## Point defects in crystals that contain sodium compared by distance to the site's neighbours and maximum gap near the Fermi level

Take 16 point defects in crystals that contain sodium. Their distance to the site's neighbours and maximum gap near the Fermi level, as listed below, were obtained from PBEsol calculations in VASP 6.6.1.

```
crystal     crystal structure                                                                defect  mean distance to neighbours (Å)  max. gap near the Fermi level (eV)
K3NaS2O8                P-3m1                                            Cs-doped, cell of 42 atoms                             2.78                                 5.4
NaScO2                   R-3m  Sr-doped, +4.5% biaxial strain in the (0001) plane, cell of 28 atoms                             2.49                                 3.8
NaPN2                   I-42d                                            Sb-doped, cell of 32 atoms                             1.96                                 3.4
NaI                 rock salt                                                              6.25% Te                             3.20                                 2.9
NaLiNb2O6                  R3                                            Zn-doped, cell of 40 atoms                             2.19                                 2.6
NaReO4                 I4_1/a                                                               12.5% N                             1.79                                 2.1
NaNO3                    R-3c                                                              16.7% Cl                             2.54                                 1.8
NaLiY2S4                 C2/m                                                                25% Hf                             2.58                                 1.7
NaRhO2                   R-3m                                                              14.3% Ca                             2.36                                 1.2
NaMgSb                 P4/nmm                                            Li-doped, cell of 24 atoms                             3.20                                 1.0
Na2Li2TeSe                R3m                                                                25% Zn                             3.10                                 1.0
KNaMg2As2                Pmm2                       25% Ge, −1.5% biaxial strain in the (100) plane                             2.73                                 1.0
Na2PdC2                 P-3m1     B-doped, −2% biaxial strain in the (0001) plane, cell of 30 atoms                             1.40                                 0.4
NaBiTe2                   R3m                                                                25% Mg                             2.80                                 0.3
Na2Ag2TeSe               P4mm                                            Br-doped, cell of 24 atoms                             3.31                                 0.3
NaAgF2                     Pm                                                               8.33% O                             2.29                                 0.3
```

Now compare the maximum gap near the Fermi level with the distance to the site's neighbours. In this table there is no clear relation between them.